So far, 17 crystals of space group C2/m have been calculated with MACE-MPA-0 in MACE, and their Debye temperature, maximum zone-centre phonon frequency without LO shift, Young's modulus and mean nearest-neighbour distance are listed in the table.

| crystal | elastic Debye temperature (K) | max. phonon at Γ, no LO shift (cm⁻¹) | Young's modulus (GPa) | mean nearest-neighbour distance (Å) |
|---|---|---|---|---|
| Pb5SeS4 | 197.1 | 213.52 | 61.8 | 3.0107 |
| SrEuGa8 | 217.1 | 219.15 | 52.8 | 2.7351 |
| NiCu2Pt | 331.6 | 231.52 | 177.7 | 2.5640 |
| MnNi2Pt | 367.0 | 240.51 | 205.7 | 2.5937 |
| MnCoNi6 | 490.8 | 247.18 | 242.9 | 2.4882 |
| LaYRu4As4 | 324.1 | 253.35 | 145.3 | 2.5976 |
| Fe7Co | 518.6 | 273.22 | 258.9 | 2.4791 |
| Fe3Co2 | 494.5 | 279.40 | 240.9 | 2.4596 |
| Fe3Ni8Rh | 491.7 | 280.87 | 257.0 | 2.5067 |
| TaNbAl6 | 588.3 | 370.87 | 281.3 | 2.6682 |
| Ti2NbN3 | 713.7 | 561.42 | 351.6 | 2.1169 |
| Y2Sc5N7 | 781.8 | 636.20 | 344.4 | 2.2648 |
| Ta2VMoC4 | 622.8 | 651.84 | 473.8 | 2.1591 |
| HfTa3C4 | 591.7 | 702.02 | 563.8 | 2.2391 |
| Al4GeO8 | 758.6 | 834.97 | 241.0 | 1.8137 |
| In4SiO8 | 365.7 | 846.83 | 104.5 | 1.9858 |
| MgTa2O6 | 381.3 | 847.36 | 129.9 | 1.9045 |

Where the mean nearest-neighbour distance is larger, the maximum zone-centre phonon frequency without LO shift is usually lower. For TaNbAl6 and MnCoNi6, things go the other way: TaNbAl6 leads in mean nearest-neighbour distance with 2.6682 Å against 2.4882 Å, but its maximum zone-centre phonon frequency without LO shift is higher, at 370.87 cm⁻¹ compared with 247.18 cm⁻¹. The highest maximum zone-centre phonon frequency without LO shift in the table belongs to MgTa2O6, at 847.36 cm⁻¹, and the lowest to Pb5SeS4, at 213.52 cm⁻¹.